For 10 crystals that contain gallium the band gaps were computed with rSCAN, using GPAW 26.7.0, and the results are listed below. Before these calculations, the structures had been relaxed with a different method, r2SCAN. Keep in mind that the average atomic mass is simply worked out from the formula and involves no calculation of the crystal.

| crystal | mean atomic mass (u) | band gap (eV) |
|---|---|---|
| LuAl2GaO6 (R3) | 39.47 | 4.69 |
| GaAlP2 (Pmc2_1) | 39.66 | 1.74 |
| ScAl4Ga2InP8 (Pm) | 40.93 | 1.38 |
| GaP (rock salt) | 50.35 | 0.00 |
| GaAlAs2 (Pmc2_1) | 61.64 | 1.40 |
| GaInAsN (P3m1) | 68.37 | 0.00 |
| GaMo2C (P6_3/mmc) | 68.41 | 0.00 |
| GaAlSb2 (Pmc2_1) | 85.06 | 0.78 |
| Ga4CuIr (I422) | 89.11 | 0.00 |
| GaInSbAs (Pmm2) | 95.31 | 0.00 |

The band gap decreases step by step along GaAlP2 1.74 eV, GaAlAs2 1.40 eV, GaAlSb2 0.78 eV, where one element goes down the group. In most cases, a crystal whose mean atomic mass is higher has a band gap that is smaller. GaAlSb2 and GaP are a case where the trend breaks. Although GaAlSb2 has the higher mean atomic mass, at 85.06 u versus 50.35 u, its band gap is larger, at 0.78 eV versus 0.00 eV.